# Table of mean nearest-neighbour distance, elastic constant C11 and estimated Vickers hardness for crystals of space group P3m1 that contain antimony

Here are 11 crystals of space group P3m1 that contain antimony with their mean nearest-neighbour distance, elastic constant C11 and estimated Vickers hardness. The values come from PET-OMAD-S calculations run in UPET 0.3.1.

```
crystal,mean nearest-neighbour distance (Å),C11 (GPa),estimated Vickers hardness (GPa)
GaB2SbP2,2.103,192.87,10.0
Al2InSbAs2,2.542,87.04,3.8
Al3Sb2As,2.562,97.92,4.4
B3Sb2As,2.169,222.00,12.0
Al6Sb2AsP3,2.432,111.43,4.9
Ga3InB2Sb6,2.475,89.18,4.2
InBSb2,2.426,70.12,3.3
Al3SbAs2,2.491,107.56,4.9
Al2BSb2As,2.364,109.54,5.2
Ga3In4BSb8,2.583,73.39,3.2
Al2InSb3,2.688,84.27,3.8
```

Of all the crystals here, InBSb2 has the lowest elastic constant C11, 70.12 GPa, and B3Sb2As the highest, 222.00 GPa. There is a rough trend. A higher estimated Vickers hardness usually comes with a higher elastic constant C11. InBSb2 and Ga3In4BSb8 go against this. InBSb2 has the higher estimated Vickers hardness of the two (3.3 GPa against 3.2 GPa), yet its elastic constant C11 is lower: 70.12 GPa against 73.39 GPa.